# Values of work function, mean nearest-neighbour distance and surface energy calculated for films that contain germanium

Listed below are the work function, mean nearest-neighbour distance and surface energy of 15 films that contain germanium, as calculated with PBEsol using the unnamed code.

```
crystal         crystal structure    film  work function (eV)  mean nearest-neighbour distance (Å)  surface energy (J/m²)
Ge2Sn3C(11-20)               P3m1   6.1 Å                4.46                                2.372                    0.4
ThGe2(001)                   Cmcm   9.9 Å                3.57                                2.730                    1.2
YPt2Ge2(110)               P4/nmm   6.3 Å                4.29                                2.571                    1.3
ZrPtGe2(010)               Pmn2_1  12.4 Å                3.80                                2.590                    1.3
PdGe(010)                    Pnma   7.2 Å                4.59                                2.454                    1.4
NiPtGe2(010)               P2_1/c  14.8 Å                4.67                                2.387                    1.4
MgMnGe(100)                P4/nmm   5.7 Å                4.12                                2.525                    1.5
LaCo2Ge2(100)              I4/mmm   4.0 Å                3.99                                2.390                    1.6
VGe2(11-20)                P6_222   6.3 Å                4.23                                2.524                    1.6
HfCo4Ge6(001)               I-42m   4.3 Å                4.97                                2.382                    1.7
FeGe(001)                   P2_13   6.9 Å                4.50                                2.355                    1.7
MoGeC2(11-20)                P3m1   8.0 Å                4.56                                1.937                    2.0
V2CoRuGe2(100)             Pmn2_1   9.4 Å                4.69                                2.326                    2.1
MoSiGe(110)                  I4mm   4.6 Å                4.31                                2.512                    2.1
W2Si3Ge(010)                 Cmmm  11.9 Å                4.46                                2.567                    2.4
```

Of the crystals listed, HfCo4Ge6(001) has the largest work function (4.97 eV) and ThGe2(001) the smallest work function (3.57 eV). In general, a larger work function is accompanied by a smaller mean nearest-neighbour distance. This trend is not followed by W2Si3Ge(010) and LaCo2Ge2(100). For W2Si3Ge(010), the work function is 4.46 eV and the mean nearest-neighbour distance is 2.567 Å, while for LaCo2Ge2(100) they are 3.99 eV and 2.390 Å. Thus the work function of W2Si3Ge(010) is larger, but its mean nearest-neighbour distance is larger. Another deviation is observed for HfCo4Ge6(001) and MoGeC2(11-20). The larger work function is obtained for HfCo4Ge6(001) (4.97 eV, against 4.56 eV for MoGeC2(11-20)), but the mean nearest-neighbour distance of HfCo4Ge6(001), 2.382 Å, is larger than the value of 1.937 Å obtained for MoGeC2(11-20). Comparable values of the work function are obtained for PdGe(010) and MoGeC2(11-20) (4.59 eV and 4.56 eV). Their mean nearest-neighbour distances, however, are clearly different: 2.454 Å for PdGe(010) and 1.937 Å for MoGeC2(11-20).